We calculated the minimum optical phonon frequency and band gap of 8 crystals of space group R-3m that contain oxygen. The method was PBEsol. The calculations ran in the unnamed code.

| crystal | min. optical phonon at Γ (cm⁻¹) | band gap (eV) |
|---|---|---|
| Ba3P2O8 | 59.57 | 5.33 |
| Zr4HfO10 | 78.48 | 3.35 |
| Ba2CuO2F | 45.28 | 2.24 |
| Mg3ZnSn2O8 | 141.22 | 1.25 |
| Cu3AgO2 | 83.04 | 0.70 |
| CoPtO2 | 161.75 | 0.00 |
| MgCoO2 | 222.84 | 0.00 |
| PdIrO2 | 136.30 | 0.00 |

Crystals with a higher minimum optical phonon frequency mostly have a smaller band gap. The tendency does not hold for Ba3P2O8 and Ba2CuO2F. The minimum optical phonon frequency of Ba3P2O8 is 59.57 cm⁻¹, that of Ba2CuO2F is 45.28 cm⁻¹. The band gap of Ba3P2O8 is 5.33 eV, that of Ba2CuO2F is 2.24 eV, so it is larger for Ba3P2O8. No crystal in the table has a minimum optical phonon frequency above that of MgCoO2, which is 222.84 cm⁻¹. No crystal has one below that of Ba2CuO2F, which is 45.28 cm⁻¹.